# Table of Fermi velocity, bulk modulus, density and volume per atom for elemental crystals

Calculations with vdW-DF, performed in SIESTA, provide the Fermi velocity, bulk modulus, density and volume per atom of the 6 elemental crystals shown below.

```
crystal   mean Fermi velocity (×10⁵ m/s)  bulk modulus (GPa)  density (g/cm³)  volume per atom (Å³)
Na (bcc)                          11.593                   9             1.02                 37.26
Ti (fcc)                           3.317                 105             4.46                 17.84
Cu (fcc)                          11.353                 126             8.43                 12.52
Co (fcc)                           3.608                 180             8.59                 11.39
Pd (fcc)                           2.295                 130            10.87                 16.25
Pt (fcc)                           3.531                 206            19.70                 16.45
```

Values of the bulk modulus extend from 206 GPa in the case of Pt to 9 GPa in the case of Na. Crystals with a higher bulk modulus generally have a higher density as well. The tendency does not hold for Co and Pd: Co has the higher bulk modulus of the two, 180 GPa against 130 GPa, but its density, 8.59 g/cm³, is lower than that of Pd, 10.87 g/cm³.